The table below lists the band gap, ionisation energy, electron affinity and mean nearest-neighbour distance of 13 films that contain tin, all calculated with PBE in the unnamed plane-wave code.

```
crystal,crystal structure,film,band gap (eV),ionisation energy (eV),electron affinity (eV),mean nearest-neighbour distance (Å)
SnSiO4(100),I-4,7.9 Å,2.991,8.350,5.4,1.6891
Sn3PbO8(010),Cmmm,6.9 Å,0.602,7.598,7.0,2.0517
SnO2(101),rutile,10.8 Å,0.627,7.237,6.6,2.0503
SnS2(110),I-42d,10.9 Å,1.490,6.571,5.1,2.3761
Sr2HfSnO6(100),I4/m,11.5 Å,2.660,5.995,3.3,2.1358
Sr2ZrSnO6(100),P4/mbm,5.8 Å,2.686,5.436,2.7,2.1009
Mg2Zn3SnSe3S3(10-10),P31m,12.1 Å,1.538,5.021,3.5,2.4347
SnPb4Te2Se3(11-20),R3m,4.5 Å,1.311,4.802,3.5,2.8948
CdSnTe3(11-20),R3m,8.9 Å,0.760,4.792,4.0,2.8667
Si2GeSnC2(11-20),P3m1,3.5 Å,0.588,4.645,4.1,1.9320
GeSnSb2Te5(010),Cm,12.4 Å,0.557,4.561,4.0,2.8425
SnPbSeS(11-20),R3m,12.8 Å,0.929,4.516,3.6,2.7378
Sn4PbTe4Se(110),I4mm,12.8 Å,0.520,4.215,3.7,2.9667
```

- A quick scan shows that the ionisation energy ranges from 4.215 eV for Sn4PbTe4Se(110) up to 8.350 eV for SnSiO4(100).
- Next, compare ionisation energy and mean nearest-neighbour distance. In this table, a higher ionisation energy usually goes along with a smaller mean nearest-neighbour distance.
- Exceptions do occur, such as SnS2(110) compared with Si2GeSnC2(11-20). With 6.571 eV against 4.645 eV, SnS2(110) has the higher ionisation energy, but its mean nearest-neighbour distance (2.3761 Å) is larger than that of Si2GeSnC2(11-20) (1.9320 Å).
- A second exception appears when we compare SnPb4Te2Se3(11-20) with SnPbSeS(11-20). Of the two, SnPb4Te2Se3(11-20) has the higher ionisation energy (4.802 eV against 4.516 eV), yet its mean nearest-neighbour distance is larger than that of SnPbSeS(11-20) (2.8948 Å against 2.7378 Å).
- On average, the ionisation energy is 6.923 eV for the 5 crystals that contain oxygen and 4.890 eV for the remaining ones.